For 8 crystals that contain strontium, I calculated the band gaps with vdW-DF3-opt1 in Quantum ESPRESSO. The results are in the table below. The mean atomic mass follows from the formula alone and was not calculated.

```
crystal,mean atomic mass (u),band gap (eV)
SrCu2O3 (Cmmm),44,0.000
SrCd2O3 (Cmmm),60,0.000
SrMg2AsP (P3m1),48,1.331
BaSrTl4O4 (P2/m),111,1.381
SrTl2O2 (R-3m),106,1.624
SrZnO2 (R-3m),46,2.388
SrZrO3 (R-3c),45,3.710
SrZrO3 (I4/mcm),45,3.732
```

There is no evident connection between the band gap and the mean atomic mass among these crystals.